Calculated with PBE in Quantum ESPRESSO, the density of states near the Fermi level and work function of 16 films that contain palladium are collected in the table below. All geometries come from an earlier relaxation with PBEsol.

```
crystal,crystal structure,film,DOS within 0.2 eV of the Fermi level (states/eV per atom),work function (eV)
Pd2Pt(111),–,"13 Å, Pt at the surface",2.144,5.7
PdPt(101),–,"14 Å, Pt at the surface",1.881,5.5
AuPd3Pt2(101),–,"14 Å, Au at the surface",1.650,5.3
Pd2Ru(111),–,"13 Å, Ru at the surface",1.643,5.3
AuPd2(111),–,"13 Å, Au at the surface",1.333,5.2
Au2PdSn(10-10),–,"8 Å, Pd at the surface",0.411,5.0
PdRu3(111),Cu3Au type,8.7 Å,1.539,5.0
PdSi(100),Pnma,13.9 Å,0.382,4.9
Co3PdPt2(110),–,"11 Å, Pd at the surface",1.277,4.7
PdPtSiGe(010),P2_1/m,7.2 Å,0.432,4.7
PdTe2(11-20),CdI2 type,10.1 Å,0.452,4.6
Pd2SiGe(100),P2_1,14.8 Å,0.372,4.5
Ti2ZnPd(110),P4/mmm,9.0 Å,1.508,4.5
Ni3PdSi4(001),–,"11 Å, Pd at the surface",0.336,4.5
TiAlPd2(110),–,"9 Å, Ti at the surface",0.740,4.1
SrPd2Ge2(100),I4/mmm,8.7 Å,0.573,3.8
```

By and large, work function increases along with density of states near the Fermi level across these crystals. One exception: Ti2ZnPd(110) has the higher density of states near the Fermi level (1.508 states/eV per atom against 0.411 states/eV per atom for Au2PdSn(10-10)), yet its work function (4.5 eV) is smaller than that of Au2PdSn(10-10) (5.0 eV).

TiAlPd2(110) and PdSi(100) form a further exception. TiAlPd2(110) has the higher density of states near the Fermi level (0.740 states/eV per atom against 0.382 states/eV per atom), yet its work function (4.1 eV) is smaller than that of PdSi(100) (4.9 eV). Averaged over the 3 crystals that contain germanium, the work function is 4.3 eV, against 4.9 eV for the rest. At the top of the work function range sits Pd2Pt(111) with 5.7 eV. At the bottom is SrPd2Ge2(100) with 3.8 eV.